For this exercise, the densities of states near the Fermi level of 12 crystals that contain tantalum were calculated with LDA, using FLEUR, and collected in the table below. All crystal structures had been relaxed beforehand with PBEsol. The mean atomic mass in the table was not a result of the calculations but followed directly from the formula.

```
crystal             DOS within 0.2 eV of the Fermi level (states/eV per atom)  mean atomic mass (u)
TaSiAs (P4/nmm)                                                          0.25                 94.65
TaSbSe4 (Cmmm)                                                           0.28                103.10
Ta3AlC4 (Cmmm)                                                           0.28                 77.23
HfTa2NbC4 (I4/mmm)                                                       0.29                 85.17
TaNb2CN2 (P-6m2)                                                         0.41                 67.80
TiTa2N3 (I4/mmm)                                                         0.43                 75.30
Ta2Si (CdI2 type)                                                        0.43                129.99
TaHg2 (Cmmm)                                                             0.44                194.04
Sc2Ta2Al3 (P6/mmm)                                                       0.59                 76.11
Ti3TaSi3Ge (Pm)                                                          0.60                 60.18
TaAl2 (P6_222)                                                           0.70                 78.30
TaRuWMo (F-43m)                                                          0.77                140.45
```

We found no clear connection between mean atomic mass and density of states near the Fermi level among these crystals. The highest density of states near the Fermi level in the table belonged to TaRuWMo, at 0.77 states/eV per atom, while TaSiAs had the lowest density of states near the Fermi level, at 0.25 states/eV per atom.

Calculations of this kind did not show whether all of these crystals can be made, and some of them exist only on paper.